Computed values of band gap and effective hole mass for crystals that contain nitrogen

This table holds calculated band gap and effective hole mass for 8 crystals that contain nitrogen. I ran the calculations in the unnamed plane-wave code at the HSE06 level. The crystal structures come from an earlier relaxation with r2SCAN. Unlike the other columns, the mean atomic mass comes from the formula, not from the calculations.

```
crystal     structure  band gap (eV)  mean atomic mass (u)  hole mass (mₑ)
CuCNO              Cm           3.94                 26.39            2.95
AlN          wurtzite           5.60                 20.49            0.68
CaTiN2           P3m1           2.59                 28.99            0.66
TiZnN2           P3m1           2.15                 35.32            0.41
TiCdN2           P3m1           1.69                 47.07            0.41
AlGa2In2N5      I-4m2           1.97                 46.61            0.39
Al5AsP3N          R3m           0.71                 31.68            0.36
Al6As5N          P31m           1.56                 45.88            0.32
```

- No crystal here has an effective hole mass above that of CuCNO (2.95 mₑ) or below that of Al6As5N (0.32 mₑ).
- Crystals with a larger effective hole mass mostly have a larger band gap as well.
- I note CuCNO and AlN as one departure from the rule. The effective hole mass of CuCNO (2.95 mₑ) is larger than that of AlN (0.68 mₑ), and still its band gap, 3.94 eV, is smaller than 5.60 eV.